# Calculated lattice parameter a and formation energy of crystals of space group Pnma that contain tellurium

Listed here are 6 crystals of space group Pnma that contain tellurium together with their lattice parameter a and formation energy, which were computed with PET-MAD-S 1.6 using UPET.

| crystal | a (Å) | formation energy (eV/atom) |
|---|---|---|
| RbTlTe | 8.275 | -0.8451 |
| KTlTe | 7.746 | -0.8461 |
| ZrTe | 7.412 | -1.0451 |
| Cs2Te | 9.431 | -1.2550 |
| CaHfTe3 | 7.877 | -1.2688 |
| CaZrTe3 | 7.934 | -1.3160 |

Within this set, knowing the lattice parameter a of a crystal says little about its formation energy. At one end of the range stands Cs2Te, whose lattice parameter a of 9.431 Å is the largest in the table, and at the other end ZrTe, with 7.412 Å.